Here you will find 9 films that contain selenium, each with its mean nearest-neighbour distance and surface energy. None of these values are measured. They come from MACE-MPA-0 calculations run in MACE.

```
crystal         crystal structure    film  mean nearest-neighbour distance (Å)  surface energy (J/m²)
Fe2GeSeS2(010)                 Pc  11.2 Å                               2.2101                  0.929
La4Se3N2(100)                Pnnm  10.8 Å                               2.5742                  0.786
CuBiSeO(100)               P4/nmm   7.9 Å                               2.2979                  0.333
InCuSe2(110)                I-42d   6.1 Å                               2.4446                  0.330
Cd2SeS(100)                Pmn2_1   8.4 Å                               2.5578                  0.273
Cd3TeSeS(100)                Imm2   6.6 Å                               2.6250                  0.256
Pd2TeSe3(100)                P2_1   6.3 Å                               2.5305                  0.208
BiSeI(010)                   Pnma   4.2 Å                               2.7866                  0.175
Pb2TeSe(11-20)               R-3m   4.5 Å                               2.9150                  0.157
```

The mean nearest-neighbour distance ranges from 2.2101 Å for Fe2GeSeS2(010) to 2.9150 Å for Pb2TeSe(11-20). The surface energy and the mean nearest-neighbour distance mostly move in opposite directions: a higher surface energy usually comes with a smaller mean nearest-neighbour distance. La4Se3N2(100) and InCuSe2(110) go against this tendency. La4Se3N2(100) has the higher surface energy of the two (0.786 J/m² against 0.330 J/m²), yet its mean nearest-neighbour distance (2.5742 Å) is larger than that of InCuSe2(110) (2.4446 Å).